We calculated the band gaps of 9 crystals of space group R-3m that contain chlorine with LAK, using VASP, and collect the results here. Structure relaxation had been done separately, with PBEsol. Unlike the other columns, the mean atomic mass is taken from the formula rather than calculated.

| crystal | band gap (eV) | mean atomic mass (u) |
|---|---|---|
| AgAuCl2 | 0.47 | 93.94 |
| CuAgCl2 | 0.86 | 60.58 |
| Li4PCl | 1.25 | 15.70 |
| K4TaAlCl12 | 1.75 | 43.87 |
| Ba2CuClO2 | 2.72 | 67.61 |
| NaAgCl2 | 3.40 | 50.44 |
| LiAgCl2 | 3.58 | 46.43 |
| K5ICl4 | 3.98 | 46.42 |
| Cs2BrCl | 4.98 | 95.29 |

The band gap spans from 0.47 eV for AgAuCl2 to 4.98 eV for Cs2BrCl. Sorting the crystals by band gap does not put them in any recognizable order of mean atomic mass.